This table gives calculated volume per atom and band gap for 10 crystals that contain oxygen. The calculations used PBE+D3 and were run in CP2K.

```
crystal	volume per atom (Å³)	band gap (eV)
KInSeO (Pmm2)	26.25	0.0
Bi2TeO2 (I4/mmm)	20.86	0.0
CuSnO2 (P4mm)	15.78	0.0
AgBiO3 (R-3)	15.10	0.0
BiSbO4 (Cmmm)	14.90	0.5
Sr2MgCu2Bi2O8 (I4/mmm)	14.21	0.0
Si3As2O9 (P6_3/m)	13.60	4.7
GaInCu2O4 (P-3m1)	12.74	0.2
Li2H2SeO5 (P2_1)	11.11	3.8
TeSO6 (R-3)	10.13	0.9
```

The volume per atom is largest for KInSeO (26.25 Å³) and smallest for TeSO6 (10.13 Å³). Ordering the crystals by rising volume per atom puts them roughly in order of falling band gap. Si3As2O9 and TeSO6 are an exception. Si3As2O9 has a larger volume per atom than TeSO6 (13.60 Å³ and 10.13 Å³), but a larger band gap (4.7 eV and 0.9 eV).

Expect PBE+D3 band gaps to be on the small side compared with measured values.